### Table of Drude plasma energy and longitudinal speed of sound for crystals of the CsCl type

The table lists Drude plasma energy and longitudinal speed of sound for 11 crystals of the CsCl type. All values are calculated with PBEsol in the unnamed code.

| crystal | Drude plasma energy (eV) | longitudinal speed of sound (km/s) |
|---|---|---|
| AlCo | 4.045 | 7.5 |
| VMo | 8.017 | 6.3 |
| OsSi | 6.161 | 5.9 |
| BePd | 7.100 | 5.7 |
| ScRu | 7.547 | 5.5 |
| ScCu | 5.238 | 5.4 |
| AlIr | 4.354 | 5.3 |
| ScAg | 5.011 | 4.5 |
| YCu | 5.219 | 4.5 |
| TaNb | 9.206 | 4.5 |
| ScCd | 4.161 | 4.5 |

Here, knowing longitudinal speed of sound says little about Drude plasma energy.